The table below lists the mean nearest-neighbour distance and lattice parameter c of 6 crystals of space group P4/m that contain sulfur. All values were calculated with PBEsol in VASP.

| crystal | mean nearest-neighbour distance (Å) | c (Å) |
|---|---|---|
| Li2TaNbS6 | 2.466 | 4.78 |
| Ga4In3AgS8 | 2.427 | 5.92 |
| Ga4InAg3S8 | 2.402 | 5.99 |
| ReWS6 | 2.214 | 4.58 |
| CrReS6 | 2.161 | 4.47 |
| ReMoS6 | 2.198 | 4.57 |

The lattice parameter c is largest for Ga4InAg3S8 (5.99 Å). It is smallest for CrReS6 (4.47 Å). Where the mean nearest-neighbour distance is larger, the lattice parameter c is usually larger too. Li2TaNbS6 and Ga4InAg3S8 form an exception. The mean nearest-neighbour distance of Li2TaNbS6 (2.466 Å) is larger than that of Ga4InAg3S8 (2.402 Å). Even so, the lattice parameter c of Li2TaNbS6 (4.78 Å) is smaller than that of Ga4InAg3S8 (5.99 Å). Averaged over the 3 crystals that contain rhenium, the lattice parameter c is 4.54 Å. For the remaining crystals the mean is 5.56 Å. Whether each of these crystals can actually be made is not settled by such calculations. Some are known only on paper.